# Calculated density of states near the Fermi level, change in volume per atom and distance to the site's neighbours of point defects in crystals that contain silicon

Here we collect calculated values of the density of states near the Fermi level, change in volume per atom and distance to the site's neighbours for 13 point defects in crystals that contain silicon. Every value comes from PBEsol calculations run in Quantum ESPRESSO.

| crystal | crystal structure | defect | DOS within 0.4 eV of the Fermi level (states/eV per atom) | change in volume (%) | mean distance to neighbours (Å) |
|---|---|---|---|---|---|
| TiPdSi2 | P2_1/m | 25% Sn | 0.536 | 7.7 | 2.8681 |
| Si4Ge3C | R3m | 25% In | 0.201 | 6.3 | 2.6365 |
| Ni6SiGe | P4/mmm | 16.7% Al | 0.619 | 4.5 | 2.4773 |
| LaCuSi | P6_3/mmc | Pb-doped, cell of 24 atoms | 0.629 | 2.9 | 2.6221 |
| HfSi2 | Cmcm | 25% Ge | 0.259 | 2.3 | 2.7030 |
| ZrTi3Si4 | Pm | 12.5% Al | 0.432 | 1.6 | 2.6527 |
| Pd2Si | P-62m | 16.7% Ga | 0.292 | 1.2 | 2.5250 |
| YRu2Si2 | I4/mmm | Al-doped, cell of 25 atoms | 0.536 | 1.0 | 2.4502 |
| ZrTi2NbSi4 | Pm | 12.5% Ge | 0.440 | 0.9 | 2.6391 |
| BaMg4Si3 | P4/mmm | 16.7% Ge | 0.192 | 0.6 | 2.4779 |
| Mo3Si | Pm-3n | 16.7% W | 0.472 | 0.4 | 2.8259 |
| ZrCo2Si2 | I4/mmm | 10% Fe | 0.562 | 0.2 | 2.2117 |
| CaSi | Cmcm | Y-doped, cell of 32 atoms | 0.451 | -0.7 | 3.4071 |

We find no clear pattern linking the distance to the site's neighbours to the density of states near the Fermi level in this set. For the density of states near the Fermi level, the extremes are Pb-doped LaCuSi (0.629 states/eV per atom) and BaMg4Si3 with 16.7% Ge (0.192 states/eV per atom), the former being the highest and the latter the lowest.